This table lists change in volume per atom, substitution energy and distance to the site's neighbours for 8 point defects in crystals that contain boron, all calculated with MACE-MPA-0 in MACE 0.3.16.

```json
[
  {"crystal": "Nb3B2", "crystal structure": "P4/mbm", "defect": "C-doped, cell of 30 atoms", "change in volume (%)": -0.47, "substitution energy (eV)": 1.274, "mean distance to neighbours (Å)": 1.78},
  {"crystal": "InBSbN", "crystal structure": "R3m", "defect": "S-doped, cell of 28 atoms", "change in volume (%)": 3.43, "substitution energy (eV)": -0.112, "mean distance to neighbours (Å)": 1.94},
  {"crystal": "YCo2B2", "crystal structure": "I4/mmm", "defect": "Fe-doped, cell of 25 atoms", "change in volume (%)": 0.28, "substitution energy (eV)": 0.201, "mean distance to neighbours (Å)": 2.00},
  {"crystal": "AlBN2", "crystal structure": "R3m", "defect": "O-doped, cell of 32 atoms", "change in volume (%)": 12.16, "substitution energy (eV)": -3.541, "mean distance to neighbours (Å)": 2.10},
  {"crystal": "Ga4B2SbP5", "crystal structure": "P3m1", "defect": "Zn-doped, cell of 48 atoms", "change in volume (%)": 0.00, "substitution energy (eV)": 0.393, "mean distance to neighbours (Å)": 2.30},
  {"crystal": "ScBS3", "crystal structure": "I-4m2", "defect": "Ge-doped, cell of 25 atoms", "change in volume (%)": 3.35, "substitution energy (eV)": -0.869, "mean distance to neighbours (Å)": 2.34},
  {"crystal": "ZrTaB4", "crystal structure": "P6/mmm", "defect": "Hf-doped, cell of 24 atoms", "change in volume (%)": -0.64, "substitution energy (eV)": -0.071, "mean distance to neighbours (Å)": 2.54},
  {"crystal": "AlMoB", "crystal structure": "Cmcm", "defect": "Pb-doped, cell of 30 atoms", "change in volume (%)": 2.75, "substitution energy (eV)": 3.147, "mean distance to neighbours (Å)": 2.63}
]
```

Of all the crystals listed, Pb-doped AlMoB comes out with the largest distance to the site's neighbours, 2.63 Å, while C-doped Nb3B2 has the smallest, 1.78 Å. Between substitution energy and distance to the site's neighbours there's no clear relation in this table.

All defects are taken as neutral. Their energies refer to exchanging atoms with the pure elements.